Calculated values: formation energy, maximum atomic spin moment and volume per atom of crystals that contain silicon

For 8 crystals that contain silicon, the table gives the formation energy, maximum atomic spin moment and volume per atom as calculated with PBEsol in VASP 6.6.1.

| crystal | formation energy (eV/atom) | max. spin moment of an atom (μB) | volume per atom (Å³) |
|---|---|---|---|
| Sr2Mn2SiGe (Pmm2) | -0.07 | 3.55 | 23.9 |
| NdNi2Si2 (I4/mmm) | -0.81 | 2.93 | 15.1 |
| Ru3Si (Fm-3m) | 0.03 | 0.95 | 13.2 |
| MnFeSi4 (I422) | -0.38 | 1.02 | 12.2 |
| Ba2VSiO6 (P4/mmm) | -2.77 | 0.97 | 11.4 |
| FeCo6RuSi8 (R3) | -0.69 | 0.42 | 10.9 |
| Co7PdSi4 (Pmm2) | -0.44 | 0.44 | 10.9 |
| Cr6AlSiC4 (P-6m2) | -0.13 | 0.84 | 9.9 |

Among these crystals, Sr2Mn2SiGe has the largest maximum atomic spin moment, at 3.55 μB, and FeCo6RuSi8 the smallest maximum atomic spin moment, at 0.42 μB. As a tendency, a larger maximum atomic spin moment is found together with a larger volume per atom. One exception is FeCo6RuSi8, whose volume per atom (10.9 Å³) is larger than that of Cr6AlSiC4 (9.9 Å³) while its maximum atomic spin moment (0.42 μB) is smaller than that of Cr6AlSiC4 (0.84 μB).